The following table gives the formation energy and band gap of 10 crystals that contain oxygen. Every value in it was calculated with LDA in GPAW.

```
crystal             formation energy (eV/atom)  band gap (eV)
WSeO6 (P6/mmm)                          −1.406          0.000
CaMnO3 (P6_3/mmc)                       −2.493          0.000
TaPb2BiO6 (P4/mmm)                      −1.757          0.000
Lu4O (Pm-3m)                            −1.224          0.000
La2InRuO6 (Fm-3m)                       −2.445          0.000
BeCdO2 (Pmn2_1)                         −1.981          1.022
NaSbO3 (R3c)                            −1.884          1.668
Mg2NbAlO6 (Fm-3m)                       −2.758          1.716
BaMo2PbO8 (I-4)                         −2.493          3.035
CaHfO2F2 (R3m)                          −3.853          5.397
```

On the whole, crystals with a larger band gap have a lower formation energy, though the rule is not strict. Compare NaSbO3 and CaMnO3. The band gap is 1.668 eV for NaSbO3 and 0.000 eV for CaMnO3, the formation energy −1.884 eV/atom and −2.493 eV/atom. Here the crystal with the larger band gap has the higher formation energy, contrary to the trend.